# Survey of effective electron mass and mean nearest-neighbour distance across crystals that contain tin

Calculations with PBEsol in the unnamed code provided the effective electron mass and mean nearest-neighbour distance of 16 crystals that contain tin, which are presented in the following table. It should be added that the mean atomic mass follows from the formula alone and is not an outcome of the calculations.

| crystal | electron mass (mₑ) | mean nearest-neighbour distance (Å) | mean atomic mass (u) |
|---|---|---|---|
| GeSn2N4 (Pm) | 0.14 | 1.940 | 52 |
| ZnCd3Sn2O8 (Pm) | 0.15 | 2.106 | 55 |
| ZrSiSn2O8 (P3m1) | 0.74 | 1.793 | 40 |
| W3Ge2SnO15 (Cm) | 1.75 | 1.869 | 50 |
| SnSiO4 (Pc) | 0.64 | 1.733 | 35 |
| Mg4SiGeSn2N8 (P1) | 0.23 | 1.928 | 34 |
| Mg2SiSnN4 (Pc) | 0.26 | 1.905 | 31 |
| TiSiSn2O8 (P3m1) | 0.73 | 1.738 | 37 |
| Cs4GeSnI7Cl5 (P1) | 0.39 | 2.816 | 99 |
| TiSnPb2O6 (Fm-3m) | 0.28 | 2.134 | 68 |
| Mg2SiSnN4 (I-4) | 0.26 | 1.885 | 31 |
| ZnSnPbSe4 (I-4) | 0.73 | 2.553 | 101 |
| Ba2TiSnO6 (Pmm2) | 0.37 | 2.127 | 54 |
| Ge5SnN8 (Pm) | 0.22 | 1.851 | 42 |
| Zn2SiSnO6 (R3) | 0.25 | 1.864 | 37 |
| Ge3Sn3N8 (P-6) | 0.16 | 1.898 | 49 |

The effective electron mass ranges from 0.14 mₑ for GeSn2N4 to 1.75 mₑ for W3Ge2SnO15. For the crystals listed, mean nearest-neighbour distance and effective electron mass appear to be unrelated, at least in any clear way. The mean effective electron mass is 0.21 mₑ for the 6 entries that contain nitrogen and 0.60 mₑ for all other entries.